# Results for crystals that contain manganese: net spin moments per atom

Using VASP with v2-sregTM, we obtained the net spin moments per atom of 12 crystals that contain manganese, listed in the table below. Structures used here come from earlier relaxations with PBEsol. Unlike the other columns, the mean atomic mass comes from the formula and not from the calculations.

```
crystal       structure  mean atomic mass (u)  net moment per atom (μB)
MnPtGe         P6_3/mmc                107.55                       1.2
MnCoGe         P6_3/mmc                 62.17                       1.1
TiMnCo4Sn2       P4/nmm                 71.99                       0.9
MnIn2AgSe2S2       Fmm2                 76.81                       0.5
MnIn2AgSe4        I-42m                 88.54                       0.5
MnNi          CsCl type                 56.82                       2.2
Mn2SiGe            P2_1                 52.65                       0.5
TiMnCo4Pb2       P4/nmm                 94.12                       0.9
MnIn2AgS4         I-42m                 65.09                       0.5
MnCoRhGe          F-43m                 72.35                       1.3
MnAlCo2         Heusler                 49.95                       1.0
MnFeB            P4/mbm                 40.53                       0.7
```

The net spin moment per atom and the mean atomic mass show no clear relation in this table. Crystals that contain indium (3 in the table) reach a mean net spin moment per atom of 0.5 μB, compared with 1.1 μB for the rest.